# Crystals that contain hydrogen: formation energy and band gap

The table lists the formation energy and band gap of 10 crystals that contain hydrogen, as calculated with r2SCAN+D4 in the unnamed code.

| crystal | structure | formation energy (eV/atom) | band gap (eV) |
|---|---|---|---|
| H8C13S | P2/c | -0.0210 | 2.614 |
| H3C4S2NO | P-1 | -0.2011 | 1.309 |
| HgH4C3I2N | P-1 | -0.2292 | 2.528 |
| LiH3CS3 | Pna2_1 | -0.2957 | 2.748 |
| Na3LiH4 | Pm-3m | -0.3156 | 4.127 |
| NaLi3H4 | Pm-3m | -0.3940 | 4.098 |
| NaH3SeO5 | Cc | -1.1396 | 4.609 |
| LiH3CO3 | Pna2_1 | -1.3095 | 5.882 |
| Na2H6SeSO10 | P1 | -1.3109 | 4.844 |
| NaH3SO5 | Cc | -1.4832 | 6.317 |

When the crystals are compared by band gap, those with the larger values are mostly found to have a lower formation energy. This does not hold for every pair. H8C13S has a larger band gap than H3C4S2NO (2.614 eV against 1.309 eV), but a higher formation energy (-0.0210 eV/atom against -0.2011 eV/atom).

For H8C13S, a formation energy of -0.0210 eV/atom is calculated, which is the highest in the table. The lowest formation energy is that of NaH3SO5, -1.4832 eV/atom. The 5 crystals that contain oxygen have a mean formation energy of -1.0889 eV/atom, the others one of -0.2511 eV/atom. Not all of these crystals are necessarily possible to make. Calculations of this kind cannot show this, and some of the crystals exist only on paper.